We calculated the distance to the site's neighbours and change in volume per atom for 12 point defects in crystals that contain titanium using MACE-MPA-0 in MACE, and the results are gathered in the table.

```
crystal    crystal structure                      defect  mean distance to neighbours (Å)  change in volume (%)
TiSi                    Pnma                    6.25% Sc                             2.68                   1.4
Ti3CrN4                Pm-3m                      25% Cl                             2.22                  18.0
Ti2C                    R-3m   P-doped, cell of 36 atoms                             2.31                   1.8
SrTiO3      cubic perovskite  In-doped, cell of 40 atoms                             2.82                  -0.1
Zr2TiN3                P-3m1  Fe-doped, cell of 24 atoms                             2.23                   0.2
HfTiGe2O8              I-4m2  Sb-doped, cell of 24 atoms                             2.05                   6.8
TiTa2O6                 C2/m                     8.33% N                             2.00                  -0.1
TiVSi2                  Cmmm   Y-doped, cell of 32 atoms                             3.05                   6.8
HfTiC2                P4/mmm   W-doped, cell of 32 atoms                             2.24                  -0.3
HfTi2CN2                P3m1                       25% V                             2.13                  -1.5
Zr2Ti3                    Cm  Nb-doped, cell of 30 atoms                             3.01                   0.1
Ti2AlCu                 Cmmm                      25% Zr                             2.83                   5.1
```

In this table the distance to the site's neighbours and the change in volume per atom show no clear relation to each other. If you separate out the 3 crystals that contain hafnium, their mean distance to the site's neighbours comes to 2.14 Å. The remaining crystals have a mean of 2.57 Å.